# Comparing density of states near the Fermi level, change in volume per atom and distance to the site's neighbours in tin-doped crystals that contain carbon

Each row of the table is one of 12 tin-doped crystals that contain carbon, and the columns give the density of states near the Fermi level, change in volume per atom and distance to the site's neighbours. These numbers were not measured but calculated, with PBEsol in the unnamed plane-wave code.

| crystal | crystal structure | defect | DOS within 0.4 eV of the Fermi level (states/eV per atom) | change in volume (%) | mean distance to neighbours (Å) |
|---|---|---|---|---|---|
| Si2Ge9C | P3m1 | Sn-doped, cell of 36 atoms | 0.1 | 1.797 | 2.5699 |
| Si4GeC3 | Amm2 | Sn-doped, cell of 32 atoms | 0.1 | 1.555 | 2.4175 |
| GaMo2C | P6_3/mmc | Sn-doped, cell of 32 atoms | 0.6 | 1.506 | 2.9322 |
| Ga2Mo2C | P6_3/mmc | Sn-doped, cell of 40 atoms | 0.4 | 1.294 | 2.9149 |
| Nb2GaC | P6_3/mmc | Sn-doped, cell of 32 atoms | 0.4 | 1.166 | 2.9985 |
| Ta3NbC4 | Cmmm | Sn-doped, cell of 32 atoms | 0.3 | 1.164 | 2.2470 |
| Ti2GaC | P6_3/mmc | Sn-doped, cell of 32 atoms | 0.4 | 1.099 | 2.9570 |
| Ti3GeC2 | P6_3/mmc | Sn-doped, cell of 48 atoms | 0.3 | 1.054 | 2.9385 |
| TaNbC2 | Pmma | Sn-doped, cell of 32 atoms | 0.4 | 1.031 | 2.2808 |
| Si4GeC2 | R3m | Sn-doped, cell of 42 atoms | 0.2 | 0.867 | 2.5051 |
| Hf5NbC6 | P-3m1 | Sn-doped, cell of 48 atoms | 0.2 | 0.837 | 2.3132 |
| Zr2InC | P6_3/mmc | Sn-doped, cell of 32 atoms | 0.3 | -0.270 | 3.2337 |

Among these crystals, the change in volume per atom is largest for Sn-doped Si2Ge9C, where it reaches 1.797 %. It is smallest for Sn-doped Zr2InC, at -0.270 %. In this table, the change in volume per atom and the distance to the site's neighbours do not seem to be related in any clear way. For Sn-doped Nb2GaC the change in volume per atom is 1.166 %, and for Sn-doped Ta3NbC4 it is 1.164 %, which is very close. The distance to the site's neighbours of the two is not close at all: 2.9985 Å compared with 2.2470 Å.